## Table of electron affinity and ionisation energy: films that contain tin

Calculated with PBE in VASP 6.6.1, the electron affinity and ionisation energy of 14 films that contain tin are collected in the table below.

\begin{tabular}{lrrrr}
\hline
crystal & crystal structure & film & electron affinity (eV) & ionisation energy (eV) \\
\hline
GeSnO4(001) & P2/c & 7.6 Å & 6.5 & 7.33 \\
SnCO4(100) & I-4 & 4.8 Å & 5.7 & 7.73 \\
SnSeS(110) & Imma & 8.1 Å & 5.2 & 5.83 \\
SiSnC2(10-10) & P6\_3mc & 11.6 Å & 4.9 & 4.96 \\
SnSe2(001) & Fd-3m & 5.5 Å & 4.9 & 5.52 \\
Cs2SnCl6(100) & Fm-3m & 11.4 Å & 4.5 & 7.13 \\
MgSnTeC(11-20) & R3m & 7.8 Å & 4.3 & 4.54 \\
Sn2SeS(100) & Pmn2\_1 & 6.2 Å & 4.3 & 5.10 \\
HfNiSn(110) & half-Heusler & 4.3 Å & 3.8 & 4.09 \\
Mg3SnPb2Se6(010) & C2/m & 18.5 Å & 3.7 & 4.08 \\
Si4GeSn(100) & Imm2 & 8.1 Å, H-capped & 3.6 & 4.49 \\
SnPbSe2(100) & P4/nmm & 4.3 Å & 3.4 & 4.73 \\
Si3GeSn2(11-20) & P3m1 & 4.2 Å, H-capped & 3.1 & 5.02 \\
Ca2Mg4Sn3(111) & – & 12 Å, Ca at the surface & 1.9 & 1.96 \\
\hline
\end{tabular}

The highest ionisation energy in the table belongs to SnCO4(100), at 7.73 eV, and the lowest to Ca2Mg4Sn3(111), at 1.96 eV. The ionisation energy and the electron affinity mostly rise together across the table. Si3GeSn2(11-20) and HfNiSn(110) run against this tendency: Si3GeSn2(11-20) has the higher ionisation energy (5.02 eV against 4.09 eV), yet its electron affinity is smaller, 3.1 eV against 3.8 eV. Likewise, the ionisation energy of Sn2SeS(100) is higher than that of SiSnC2(10-10), 5.10 eV against 4.96 eV, yet the electron affinity of Sn2SeS(100) is smaller, 4.3 eV against 4.9 eV. Averaged over the 3 crystals that contain magnesium, the ionisation energy is 3.53 eV, against 5.63 eV for the rest.